Calculated electron affinity, ionisation energy and band gap of films with (001) faces

Here we look at 9 films with (001) faces. For each one, the table gives the electron affinity, ionisation energy and band gap, calculated with LDA using GPAW. Before these calculations, the crystal structures had been relaxed with a different method, PBE.

| crystal | crystal structure | film | electron affinity (eV) | ionisation energy (eV) | band gap (eV) |
|---|---|---|---|---|---|
| GaSb(001) | Pa-3 | 7.5 Å | 4.12 | 4.469 | 0.351 |
| ScAlN2(001) | – | 9 Å, Al at the surface | 5.23 | 5.672 | 0.443 |
| SnO2(001) | rutile | 6.5 Å | 6.51 | 6.965 | 0.450 |
| PbS(001) | rock salt | 12.0 Å | 3.61 | 4.803 | 1.190 |
| GeO2(001) | Pa-3 | 7.1 Å | 6.79 | 8.137 | 1.343 |
| SnF2(001) | P4_12_12 | 10.6 Å | 2.54 | 5.659 | 3.118 |
| HfO2(001) | rutile | 8.1 Å | 2.45 | 5.572 | 3.123 |
| YNbO4(001) | P2/c | 10.6 Å | 4.27 | 7.506 | 3.233 |
| SiO2(001) | P4_12_12 | 12.4 Å | 4.78 | 8.364 | 3.582 |

- Of all the crystals in the table, SiO2(001) has the highest ionisation energy, 8.364 eV, and GaSb(001) has the lowest, 4.469 eV.
- As a general tendency, the electron affinity is larger where the ionisation energy is higher.
- Here is one case that does not fit: the ionisation energy is 5.659 eV for SnF2(001) and 4.469 eV for GaSb(001), while the electron affinity is 2.54 eV for SnF2(001) and 4.12 eV for GaSb(001), so SnF2(001) has the smaller electron affinity of the two.
- ScAlN2(001) and SnF2(001) have nearly the same ionisation energy (5.672 eV and 5.659 eV), but clearly different values of the electron affinity: 5.23 eV and 2.54 eV.